Silicon-doped crystals that contain oxygen: calculated maximum gap near the Fermi level and change in volume per atom

This table gives maximum gap near the Fermi level and change in volume per atom for 9 silicon-doped crystals that contain oxygen. The values are not measured. They were calculated with PBEsol, using the unnamed code.

```json
[
  {"crystal": "NbGa2SbO8", "crystal structure": "Cm", "defect": "Si-doped, cell of 48 atoms", "max. gap near the Fermi level (eV)": 1.83, "change in volume (%)": -0.56},
  {"crystal": "PbTiO3", "crystal structure": "P4mm", "defect": "Si-doped, cell of 40 atoms", "max. gap near the Fermi level (eV)": 1.22, "change in volume (%)": 2.23},
  {"crystal": "ScTaO4", "crystal structure": "P2/c", "defect": "Si-doped, cell of 24 atoms", "max. gap near the Fermi level (eV)": 1.62, "change in volume (%)": 4.63},
  {"crystal": "LiTaO3", "crystal structure": "R3c", "defect": "Si-doped, cell of 40 atoms", "max. gap near the Fermi level (eV)": 2.46, "change in volume (%)": 3.77},
  {"crystal": "AlGaO3", "crystal structure": "Cm", "defect": "Si-doped, cell of 30 atoms", "max. gap near the Fermi level (eV)": 2.96, "change in volume (%)": -0.28},
  {"crystal": "SnO2", "crystal structure": "Pbcn", "defect": "Si-doped, cell of 24 atoms", "max. gap near the Fermi level (eV)": 0.59, "change in volume (%)": 7.19},
  {"crystal": "Sc2AlGaO6", "crystal structure": "R3", "defect": "Si-doped, cell of 40 atoms", "max. gap near the Fermi level (eV)": 4.30, "change in volume (%)": -1.00},
  {"crystal": "Ba3BPO3", "crystal structure": "P6_3/mmc", "defect": "Si-doped, cell of 48 atoms", "max. gap near the Fermi level (eV)": 0.94, "change in volume (%)": 0.28},
  {"crystal": "Ga4CdO7", "crystal structure": "C2/c", "defect": "Si-doped, cell of 24 atoms", "max. gap near the Fermi level (eV)": 2.05, "change in volume (%)": -0.16}
]
```

Crystals with a larger maximum gap near the Fermi level mostly have a smaller change in volume per atom. This is a tendency, not a strict rule. Si-doped ScTaO4 and Si-doped Ba3BPO3 do not follow this tendency. Si-doped ScTaO4 has the larger maximum gap near the Fermi level (1.62 eV against 0.94 eV), but its change in volume per atom is larger (4.63 % against 0.28 %).